**Computed maximum zone-centre phonon frequency without LO shift and shear modulus of crystals that contain zirconium**

Below are the maximum zone-centre phonon frequency without LO shift and shear modulus of 12 crystals that contain zirconium. All values were calculated at the SevenNet-0 level with SevenNet.

| crystal | structure | max. phonon at Γ, no LO shift (cm⁻¹) | shear modulus (GPa) |
|---|---|---|---|
| ZrRu | CsCl type | 75 | 27 |
| Zr3HfS8 | R-3m | 270 | 28 |
| ZrVGe4 | F222 | 232 | 41 |
| EuZrS2F2 | P4mm | 348 | 46 |
| ZrTaSi2Ge2 | C2 | 285 | 52 |
| ZrTaSi4 | Amm2 | 363 | 56 |
| ZrTiSi2 | Pmc2_1 | 390 | 66 |
| Sr2ZrSnO6 | C2/m | 734 | 73 |
| ZrNbW2C4 | C2/m | 579 | 73 |
| ZrTi2NbO8 | P-1 | 640 | 77 |
| Zr2NbO6 | Immm | 535 | 81 |
| ZrMoN2 | P-3m1 | 606 | 107 |

On the whole, the shear modulus follows the maximum zone-centre phonon frequency without LO shift: where the maximum zone-centre phonon frequency without LO shift is higher, the shear modulus is usually higher too. Compare Sr2ZrSnO6 with Zr2NbO6. The maximum zone-centre phonon frequency without LO shift is 734 cm⁻¹ for Sr2ZrSnO6 and 535 cm⁻¹ for Zr2NbO6, so it is higher for Sr2ZrSnO6, yet the shear modulus of Sr2ZrSnO6, 73 GPa, is lower than the 81 GPa of Zr2NbO6. At the upper end of the shear modulus values is ZrMoN2 with 107 GPa. At the lower end is ZrRu with 27 GPa. Of the crystals listed, 3 contain niobium. Their mean shear modulus is 77 GPa, while the others have a mean of 55 GPa.

These results say nothing about whether all the crystals can be made, and a number of them are purely hypothetical.